Calculations with r2SCAN in the unnamed plane-wave code were performed for 6 crystals of space group I4mm, and the resulting minimum direct gap, effective electron mass and volume per atom are collected in the table below.

| crystal | minimum direct gap (eV) | electron mass (mₑ) | volume per atom (Å³) |
|---|---|---|---|
| BaCaHf2O6 | 4.288 | 0.61 | 14.257 |
| BaHf2PbO6 | 4.254 | 0.44 | 14.467 |
| HfTiGe2O6 | 3.083 | 0.43 | 13.226 |
| KNa2LiO2 | 2.500 | 0.42 | 16.082 |
| HfWO5 | 1.994 | 0.48 | 19.191 |
| Sr2Ca2BiSbO | 1.270 | 0.21 | 28.250 |

In this set, the volume per atom is largest for Sr2Ca2BiSbO and smallest for HfTiGe2O6, with values of 28.250 Å³ and 13.226 Å³. For most entries, a larger volume per atom is accompanied by a smaller minimum direct gap. An exception is found in BaCaHf2O6 and HfTiGe2O6: BaCaHf2O6 has the larger volume per atom of the two (14.257 Å³ against 13.226 Å³), yet its minimum direct gap is larger than that of HfTiGe2O6 (4.288 eV against 3.083 eV).